### A table of band gaps for crystals of space group C2/m that contain oxygen

We calculated the band gaps for 7 crystals of space group C2/m that contain oxygen, using PBEsol in Quantum ESPRESSO 7.5, and collected the results in the table that follows. The starting point is a set of structures relaxed with LDA, a different method from the one behind these results. We didn't calculate the mean atomic mass. You can read it off the chemical formula.

```
crystal     band gap (eV)  mean atomic mass (u)
Ga2O3               2.478                 37.49
ScInCu2O4           1.217                 43.86
Co3Pd2PtO6          0.000                 56.73
LiNbO3              3.529                 29.57
V2MnInO8            0.231                 33.30
LaScO3              3.167                 46.37
LaYO3               3.793                 55.16
```

As far as this table goes, the mean atomic mass and the band gap have no clear connection.